The table lists 11 crystals that contain sulfur with their refractive index, formation energy and elastic constant C11. All values come from PBEsol calculations run in VASP 6.6.1.

\begin{tabular}{lrrr}
\hline
crystal & long-wavelength refractive index & formation energy (eV/atom) & C11 (GPa) \\
\hline
CdCS3 (R-3c) & 2.8 & 0.01 & 102.45 \\
LiCSN (R3m) & 1.6 & -0.35 & 16.92 \\
Cs4SeS4 (P-43m) & 2.1 & -0.74 & 26.14 \\
Na3AsS4 (I-43m) & 2.2 & -0.77 & 49.50 \\
Na3SbS4 (I-43m) & 2.3 & -0.78 & 46.41 \\
Na3TaS4 (P-43m) & 1.5 & -1.07 & 22.26 \\
K6SeS2 (I4/mmm) & 1.8 & -1.08 & 31.36 \\
Mg3HgS4 (P-4m2) & 2.3 & -1.10 & 89.33 \\
CsLiS (P6\_3/mmc) & 2.0 & -1.16 & 50.72 \\
CsLuS2 (R-3m) & 2.3 & -1.84 & 87.97 \\
Ba2MgSO6 (Fm-3m) & 2.1 & -2.22 & 194.17 \\
\hline
\end{tabular}

Ba2MgSO6 has the highest elastic constant C11 here, 194.17 GPa. LiCSN has the lowest, 16.92 GPa. Put the elastic constant C11 next to the refractive index. Where the elastic constant C11 is higher, the refractive index is mostly higher as well. Ba2MgSO6 and Na3SbS4 break the pattern. The elastic constant C11 of Ba2MgSO6 is higher: 194.17 GPa against 46.41 GPa. But its refractive index is lower: 2.1 against 2.3.